This table holds calculated formation energy and band gap for 9 crystals of space group I4/mmm that contain fluorine. The method is PBEsol, and the program is VASP. The mean atomic mass is not a calculated result. It follows from the formula. Calculated with PBEsol, band gaps are usually below the measured ones.

| crystal | formation energy (eV/atom) | band gap (eV) | mean atomic mass (u) |
|---|---|---|---|
| Au2Pb3O5F2 | -0.83 | 0.00 | 94 |
| Ag5I4F | -0.35 | 0.00 | 107 |
| Na5Br4F | -1.75 | 3.38 | 45 |
| Rb3MnF6 | -2.65 | 0.97 | 43 |
| K2ZnF4 | -2.62 | 4.25 | 31 |
| Na3Li2F5 | -2.78 | 6.42 | 18 |
| Rb2HgF4 | -2.18 | 1.83 | 64 |
| Eu3In2O5F2 | -2.50 | 0.00 | 67 |
| Rb3CoF6 | -2.35 | 0.00 | 43 |

Crystals with a larger band gap mostly have a lower mean atomic mass. Compare Rb2HgF4 and Rb3CoF6. The band gap of Rb2HgF4 is larger, 1.83 eV against 0.00 eV, but its mean atomic mass is higher: 64 u against 43 u.